The minimum direct gap and volume per atom of 15 crystals of two elements, calculated at the PBE+rVV10L level with VASP, are listed in the table. The mean atomic mass is not a calculated result but follows directly from the chemical formula.

```
crystal             minimum direct gap (eV)  mean atomic mass (u)  volume per atom (Å³)
MgI2 (CdI2 type)                      3.630                 92.70                  35.0
Bi2Te3 (R-3m)                         0.273                160.15                  34.8
PbSe (rock salt)                      0.325                143.09                  29.4
WTe2 (P6_3/mmc)                       1.015                146.35                  25.5
GaAs (zinc blende)                    0.232                 72.32                  23.4
RuTe2 (Pnnm)                          1.033                118.76                  23.1
SiGe (zinc blende)                    1.364                 50.36                  21.9
Mg3P2 (Pn-3m)                         1.169                 26.97                  21.7
MoSe2 (R3m)                           1.486                 84.63                  20.8
MoS2 (P6_3/mmc)                       1.669                 53.36                  18.2
RuSe2 (Pa-3)                          0.582                 86.34                  17.8
CrO3 (Ama2)                           2.049                 25.00                  15.1
HfO2 (P2_1/c)                         4.071                 70.16                  11.6
MgO (rock salt)                       4.528                 20.15                   9.5
BN (Fmm2)                             4.490                 12.41                   9.4
```

In most cases, the mean atomic mass is lower where the minimum direct gap is larger. This tendency is not followed by MgI2 and Mg3P2. Although the minimum direct gap of MgI2 is larger (3.630 eV against 1.169 eV), its mean atomic mass of 92.70 u is higher than the 26.97 u of Mg3P2. A mean minimum direct gap of 3.549 eV is found for the 3 crystals that contain oxygen, and of 1.439 eV for the others. The upper end of the minimum direct gap range is occupied by MgO (4.528 eV) and the lower end by GaAs (0.232 eV).